The table below gives density, formation energy and mean nearest-neighbour distance for 19 crystals of four elements, calculated with PBEsol using VASP. The mean atomic mass in the table is not a result of the calculations. It follows directly from the formula.

```
crystal     structure  density (g/cm³)  formation energy (eV/atom)  mean atomic mass (u)  mean nearest-neighbour distance (Å)
SrAl2Ge2O8        P-3            3.623                     −2.5335                  31.9                                1.801
Cs4SnTe3S         R3m            4.313                     −0.8526                 118.4                                3.077
ScAl2InSb4       Pmm2            4.547                     −0.1360                  87.6                                2.715
HgSn2C3N6        C2/m            4.766                      0.2327                  46.5                                1.475
Sc6AlInN8          Cm            4.926                     −1.6646                  32.7                                2.193
Sr2TiNbO6        I4/m            5.535                     −3.1543                  41.2                                2.111
GaIn5As5N        P3m1            5.617                      0.0071                  86.0                                2.493
GaIn3Sb3As       Pmm2            5.634                     −0.0862                 106.8                                2.707
HfGe4SnO8        P2/m            5.957                     −1.7839                  51.1                                1.997
SiGe2SnO8         P-1            6.016                     −1.9838                  35.0                                1.845
ScTaS2O2         R-3m            6.165                     −1.7893                  53.7                                2.220
HfTi2TaSi8         Pm            6.442                     −0.5877                  56.7                                2.509
CaZrRu2O6         R32            6.577                     −1.9777                  42.9                                2.033
ZrGe2SnO8         P-1            6.655                     −2.0991                  40.3                                1.913
HgPb3Te3S        Pmm2            8.223                     −0.2883                 154.6                                2.871
ZrVW2Si4           Pm            8.922                     −0.3684                  77.8                                2.504
ZrHfPb2O6      P4/mmm            9.227                     −2.5762                  78.0                                2.228
ZrHf2Pb3O9     P4/mmm            9.613                     −2.5941                  80.9                                2.226
MnFeNi5Pt        Imma           10.903                     −0.1304                  74.9                                2.469
```

Across the table, a higher mean atomic mass tends to go with a larger mean nearest-neighbour distance. HgSn2C3N6 and Sc6AlInN8 are an example where the tendency fails: the mean atomic mass of HgSn2C3N6 is higher (46.5 u against 32.7 u), and still its mean nearest-neighbour distance, 1.475 Å, is smaller than the 2.193 Å found for Sc6AlInN8. A further exception is ZrHf2Pb3O9. Its mean atomic mass is higher than that of HfTi2TaSi8 (80.9 u against 56.7 u), but its mean nearest-neighbour distance is smaller (2.226 Å against 2.509 Å). Of the crystals listed, Cs4SnTe3S has the largest mean nearest-neighbour distance (3.077 Å) and HgSn2C3N6 the smallest (1.475 Å).